For 12 crystals of space group Immm that contain nickel we calculated the lattice parameter b and volume per atom with EAM in LAMMPS, and the results are in the table below.

| crystal | b (Å) | volume per atom (Å³) |
|---|---|---|
| Ni2Pt | 3.564 | 11.806 |
| CoNi5Pt2 | 5.113 | 11.541 |
| Fe2Ni3 | 3.588 | 11.213 |
| Ni4Pd | 3.542 | 11.817 |
| Ni2Au | 3.574 | 12.986 |
| Ni5Pd2 | 3.565 | 12.208 |
| Fe2NiCu2 | 3.648 | 11.667 |
| Co2NiCu2 | 3.580 | 11.338 |
| Co2Ni2Cu | 3.551 | 11.182 |
| Ni2Pd | 3.599 | 12.412 |
| Co5NiPt2 | 5.155 | 11.819 |
| Fe2Ni5 | 3.563 | 11.113 |

Ni2Au comes out with the largest volume per atom, at 12.986 Å³, while Fe2Ni5 has the smallest volume per atom, at 11.113 Å³. We see no clear connection between the lattice parameter b and the volume per atom here.